**Point defects in crystals that contain hafnium: defect formation energy, maximum shift of a host atom and outward shift of the neighbours**

The table lists the defect formation energy, maximum shift of a host atom and outward shift of the neighbours of 17 point defects in crystals that contain hafnium. All values were calculated with PBE+D3(BJ) in GPAW 26.7.0.

| crystal | crystal structure | defect | defect formation energy (eV) | max. shift of a host atom (Å) | mean outward shift of neighbours (Å) |
|---|---|---|---|---|---|
| HfSnTe2Se2 | Pm | Sn-on-Te antisite (next to 2 Hf and 1 Sn), cell of 24 atoms | 0.42 | 0.911 | -0.148 |
| ZrHfS4 | P2/m | Zr vacancy, cell of 23 atoms | 7.33 | 0.902 | -0.078 |
| HfSiTe | P4/nmm | Hf vacancy, cell of 23 atoms | 4.40 | 0.110 | -0.061 |
| HfTeS | P3m1 | S-on-Te antisite, cell of 27 atoms | -1.28 | 0.055 | -0.045 |
| HfTiSe4 | P-3m1 | Hf vacancy, cell of 23 atoms | 6.70 | 0.047 | -0.042 |
| HfReSe2S2 | P-6m2 | S-on-Se antisite, cell of 24 atoms | -0.67 | 0.045 | -0.034 |
| Hf2TeS3 | P3m1 | Te vacancy, cell of 23 atoms | 2.87 | 0.065 | -0.009 |
| Hf3Se2S4 | P-3m1 | Hf vacancy (next to 6 S), cell of 35 atoms | 8.94 | 0.091 | -0.004 |
| Hf4TeSe7 | Pm | Hf vacancy (site 4 of 4), cell of 23 atoms | 6.37 | 0.781 | 0.013 |
| HfTiSe2S2 | P2/m | Ti vacancy, cell of 23 atoms | 6.58 | 0.101 | 0.016 |
| ZrHf2Se6 | P-3m1 | Se vacancy (site 3 of 3), cell of 35 atoms | 3.80 | 0.055 | 0.054 |
| Hf3SeS5 | P31m | Hf vacancy, cell of 26 atoms | 7.86 | 0.626 | 0.059 |
| ZrHfSeS3 | P3m1 | S vacancy (site 2 of 3), cell of 23 atoms | 4.35 | 0.069 | 0.066 |
| HfTiN2Cl2 | Pmm2 | N vacancy (site 1 of 2), cell of 23 atoms | 2.86 | 0.164 | 0.081 |
| ZrHfTiSe6 | P3m1 | Se vacancy (site 6 of 6), cell of 35 atoms | 2.76 | 0.266 | 0.252 |
| HfTeSe | P3m1 | Te vacancy, cell of 26 atoms | 2.80 | 0.287 | 0.281 |
| Hf4TiS10 | C2/m | S vacancy (site 2 of 5), cell of 29 atoms | 3.69 | 0.347 | 0.292 |

The S vacancy in Hf4TiS10 came out with the largest outward shift of the neighbours (0.292 Å), while the Sn-on-Te antisite in HfSnTe2Se2 had the smallest (-0.148 Å). The table showed no evident trend linking the outward shift of the neighbours to the maximum shift of a host atom. Of the crystals in the table, 5 contain titanium. Their mean outward shift of the neighbours was 0.120 Å, against 0.008 Å for the others.